The values in the following table, the maximum atomic spin moment, density of states near the Fermi level and degree of spin polarisation near the Fermi level of 9 crystals of four elements, were obtained from LDA (VWN) calculations in FLEUR MaX-R8.1. The crystal structures had been relaxed beforehand with a different method, PBE+D3(BJ). The mean atomic mass needs no calculation of the crystal, since it follows from the formula alone.

| crystal | structure | max. spin moment of an atom (μB) | DOS within 0.2 eV of the Fermi level (states/eV per atom) | mean atomic mass (u) | degree of spin polarisation (%) |
|---|---|---|---|---|---|
| TiVSeS3 | P3m1 | 0.29 | 0.6 | 45.7 | 16.65 |
| NbVTeS3 | P3m1 | 0.52 | 0.7 | 61.3 | 0.24 |
| VSnSe2S2 | P3m1 | 1.07 | 0.4 | 65.3 | 69.58 |
| HfVSe2S2 | P-3m1 | 1.06 | 0.4 | 75.2 | 57.88 |
| VWSe2S2 | P-6m2 | 0.47 | 0.4 | 76.1 | 3.50 |
| VPtSe2S2 | P2/m | 1.11 | 0.5 | 78.0 | 65.55 |
| VPtSe2S2 | P-3m1 | 1.22 | 0.5 | 78.0 | 72.90 |
| VWSe3S | P3m1 | 0.54 | 0.4 | 84.0 | 10.22 |
| CeBiSe2Cl2 | P4mm | 0.82 | 1.6 | 96.3 | 89.18 |

The maximum atomic spin moment ranges from 0.29 μB for TiVSeS3 up to 1.22 μB for VPtSe2S2 (P-3m1). The maximum atomic spin moment and the degree of spin polarisation near the Fermi level largely go together: a larger maximum atomic spin moment usually comes with a higher degree of spin polarisation near the Fermi level. One exception is VPtSe2S2 (P2/m), which has a larger maximum atomic spin moment than CeBiSe2Cl2 (1.11 μB against 0.82 μB) but a lower degree of spin polarisation near the Fermi level (65.55 % against 89.18 %).